Calculated formation energy, volume per atom and density of crystals that contain aluminium

Using SevenNet 0.13.0 at the SevenNet-l3i5 level, we obtain the formation energy, volume per atom and density of 13 crystals that contain aluminium, listed in the table. The column for the mean atomic mass follows from each formula and needs no calculation.

```
crystal,structure,formation energy (eV/atom),volume per atom (Å³),density (g/cm³),mean atomic mass (u)
ScAlN2,C2/m,-1.509,10.03,4.14,25
AlGa2N3,R3,-0.822,11.35,5.08,35
La3AlGa2O9,P-3m1,-2.850,11.66,6.90,48
Sc2AlIn2N5,Imm2,-0.821,11.67,5.93,42
AlIn3O6,R32,-1.880,12.03,6.45,47
Al3RhRu2,P-3m1,-0.854,13.49,7.92,64
Li3Al,I4/mmm,-0.090,16.76,1.18,12
Ta3Nb3AlPt,R3,-0.262,17.64,12.28,130
Al4As3N,Amm2,-0.479,19.53,3.68,43
AlGa2As2P,Imm2,-0.440,22.60,4.25,58
Al3In2As3P2,R3m,-0.397,24.71,4.01,60
AlGa2InSb2As2,Cm,-0.237,28.20,4.96,84
AlIn5Sb2As4,Pmm2,-0.223,30.73,5.15,95
```

The volume per atom and the formation energy tend to move together: where the volume per atom is larger, the formation energy is usually higher too. Al3In2As3P2 departs from this tendency. Its volume per atom is larger than that of Li3Al (24.71 Å³ against 16.76 Å³), but its formation energy is lower (-0.397 eV/atom against -0.090 eV/atom). Another exception concerns AlIn3O6 and AlGa2N3. The volume per atom of AlIn3O6 reaches 12.03 Å³, while that of AlGa2N3 is 11.35 Å³, but the formation energy of AlIn3O6 is lower at -1.880 eV/atom compared with -0.822 eV/atom for AlGa2N3. The volume per atom is largest for AlIn5Sb2As4, at 30.73 Å³, and smallest for ScAlN2, at 10.03 Å³.

Calculations of this kind leave open whether each crystal can actually be made, and some of the crystals exist only on paper.